Distance to the site's neighbours, substitution energy and change in volume per atom of selected palladium-doped crystals that contain platinum

Calculation setup: PET-OMat-S, code UPET. The table gives distance to the site's neighbours, substitution energy and change in volume per atom for 7 palladium-doped crystals that contain platinum.

| crystal | crystal structure | defect | mean distance to neighbours (Å) | substitution energy (eV) | change in volume (%) |
|---|---|---|---|---|---|
| Au3Pt5 | I4/mmm | Pd-doped, cell of 32 atoms | 2.83 | -0.20 | -0.46 |
| Pt | fcc | Pd-doped, cell of 27 atoms | 2.80 | -0.13 | -0.10 |
| AlPt3 | I4/mcm | Pd-doped, cell of 32 atoms | 2.78 | 0.09 | -0.07 |
| NiPt | P4/mmm | Pd-doped, cell of 32 atoms | 2.66 | 0.21 | -0.06 |
| Al2Pt | I4/mmm | Pd-doped, +1% biaxial strain in the (001) plane, cell of 24 atoms | 2.59 | 0.80 | -0.17 |
| BaPtSi3 | I4mm | Pd-doped, cell of 25 atoms | 2.52 | 0.62 | 0.22 |
| NaPt3B | P6/mmm | Pd-doped, cell of 30 atoms | 2.20 | 0.17 | 0.01 |

In most cases, the crystal with the larger distance to the site's neighbours has the lower substitution energy. Pd-doped Al2Pt and Pd-doped NaPt3B do not fit the tendency. The distance to the site's neighbours of Pd-doped Al2Pt is larger (2.59 Å against 2.20 Å), while its substitution energy is higher (0.80 eV against 0.17 eV). All defects are neutral. Energies refer to atoms exchanged with the pure elements.